Crystals of space group Pmm2 that contain boron: densities of states near the Fermi level

Here are the calculated densities of states near the Fermi level of 7 crystals of space group Pmm2 that contain boron. Method: PBE, run in Quantum ESPRESSO. Unlike the other columns, the mean atomic mass follows directly from the formula. Some of these crystals exist only on paper. The calculations do not show whether they can all be made.

\begin{tabular}{lrr}
\hline
crystal & mean atomic mass (u) & DOS within 0.2 eV of the Fermi level (states/eV per atom) \\
\hline
InBSbP & 69.6 & 0.47 \\
InBSbAs & 80.6 & 0.48 \\
GaBSbP & 58.3 & 0.38 \\
In2B2AsN3 & 46.0 & 0.18 \\
FeCoNi2B4 & 34.4 & 0.46 \\
InBBiP & 91.4 & 0.48 \\
AlBSbP & 47.6 & 0.30 \\
\hline
\end{tabular}

- The mean atomic mass and the density of states near the Fermi level mostly go together: a higher mean atomic mass usually means a higher density of states near the Fermi level.
- AlBSbP is an exception. Its mean atomic mass is higher than that of FeCoNi2B4 (47.6 u against 34.4 u), but its density of states near the Fermi level is lower (0.30 states/eV per atom against 0.46 states/eV per atom).
- The density of states near the Fermi level goes up with each step down the group. The values are AlBSbP 0.30 states/eV per atom, GaBSbP 0.38 states/eV per atom, InBSbP 0.47 states/eV per atom.